# Fluorine-doped crystals: density of states near the Fermi level and substitution energy

The table below lists the density of states near the Fermi level and substitution energy of 8 fluorine-doped crystals. All values were calculated with r2SCAN in GPAW.

```
crystal    crystal structure                     defect  DOS within 0.4 eV of the Fermi level (states/eV per atom)  substitution energy (eV)
NbH2                fluorite  F-doped, cell of 24 atoms                                                      0.302                    −1.968
TaNbN                   P31m  F-doped, cell of 27 atoms                                                      0.441                     2.530
Hf4BC3                 Pm-3m  F-doped, cell of 32 atoms                                                      0.162                    −4.385
RhO2                P4_2/mnm  F-doped, cell of 24 atoms                                                      0.544                    −1.051
ZrN                rock salt  F-doped, cell of 32 atoms                                                      0.315                     0.201
Ti8N5                  P-4m2  F-doped, cell of 26 atoms                                                      0.596                     0.549
TiNbIr2O8               Cmmm  F-doped, cell of 24 atoms                                                      0.213                    −0.558
CdO                rock salt  F-doped, cell of 32 atoms                                                      0.036                    −1.126
```

The substitution energy and the density of states near the Fermi level tend to go together in this table: a higher substitution energy usually comes with a higher density of states near the Fermi level. The trend does not hold for F-doped ZrN and F-doped RhO2. The substitution energy is 0.201 eV for F-doped ZrN and −1.051 eV for F-doped RhO2, while the density of states near the Fermi level is 0.315 states/eV per atom and 0.544 states/eV per atom respectively, so the density of states near the Fermi level of F-doped ZrN is lower. Averaged over the 3 crystals that contain nitrogen, the substitution energy is 1.093 eV. For the remaining crystals the mean is −1.818 eV. F-doped TaNbN has the highest substitution energy in the table (2.530 eV), and F-doped Hf4BC3 the lowest (−4.385 eV). The defect energies given here are for neutral defects, with atoms exchanged with the pure elements.